## Results for crystals that contain oxygen: degree of spin polarisation near the Fermi level and maximum atomic spin moment

This entry gives the calculated degree of spin polarisation near the Fermi level and maximum atomic spin moment for 12 crystals that contain oxygen, obtained with PBEsol in Quantum ESPRESSO 7.5.

| crystal | degree of spin polarisation (%) | max. spin moment of an atom (μB) |
|---|---|---|
| ScTi2FeO6 (R3) | 99.6 | 3.3 |
| TiMnPb2O6 (P4/mmm) | 94.5 | 2.4 |
| InFeO3 (P6_3/mmc) | 71.9 | 2.3 |
| CaCoO3 (cubic perovskite) | 76.0 | 1.8 |
| KLaCo2O6 (P4/mmm) | 73.5 | 1.7 |
| GaFe3O (Pm-3m) | 50.7 | 1.7 |
| HfVO4 (I-4m2) | 94.5 | 0.8 |
| NaNiO2 (P6_3/mmc) | 75.9 | 0.7 |
| Ca2TaRuO6 (P4/mmm) | 34.6 | 0.6 |
| Cu2OF2 (I4_1/amd) | 17.1 | 0.6 |
| RuPbSeO3 (Amm2) | 16.2 | 0.5 |
| CrMoO6 (P4/mmm) | 27.0 | 0.2 |

- In most pairs of crystals, the one with the higher degree of spin polarisation near the Fermi level also has the larger maximum atomic spin moment.
- HfVO4 runs against this trend. Its degree of spin polarisation near the Fermi level is higher than that of InFeO3 (94.5 % against 71.9 %), yet its maximum atomic spin moment is smaller (0.8 μB against 2.3 μB).
- The tendency fails for NaNiO2 and GaFe3O too. Here NaNiO2 has the higher degree of spin polarisation near the Fermi level, 75.9 % against 50.7 %, but its maximum atomic spin moment (0.7 μB) is smaller than that of GaFe3O (1.7 μB).
- The table places ScTi2FeO6 at the top in degree of spin polarisation near the Fermi level with 99.6 % and RuPbSeO3 at the bottom with 16.2 %.